This table collects 14 crystals of space group Pm. Their mean nearest-neighbour distance and formation energy were calculated with VASP at the PBEsol level.

| crystal | mean nearest-neighbour distance (Å) | formation energy (eV/atom) |
|---|---|---|
| La3Lu4YO12 | 2.22 | -3.58 |
| YAl2GaO6 | 1.87 | -2.80 |
| Zr3TiN2 | 2.18 | -1.39 |
| PtIr3Si3Ge | 2.42 | -0.67 |
| Ti5Pt3Si8 | 2.47 | -0.67 |
| HfTiMo2Si4 | 2.51 | -0.55 |
| Co3Ni5Si3Ge | 2.30 | -0.52 |
| Ti2NiPtSi2Ge2 | 2.46 | -0.50 |
| ScIn3N4 | 2.12 | -0.45 |
| Fe3NiB4 | 1.95 | -0.43 |
| CrW3CN3 | 2.11 | -0.41 |
| GaIn3As2P2 | 2.50 | -0.20 |
| MgZn3Ge4Te12 | 2.74 | -0.10 |
| Si2GeSnPbC3 | 2.03 | 0.61 |

We see no clear connection between mean nearest-neighbour distance and formation energy across these crystals. If you sort by formation energy, Si2GeSnPbC3 comes out on top with 0.61 eV/atom, while La3Lu4YO12 sits at the bottom with -3.58 eV/atom.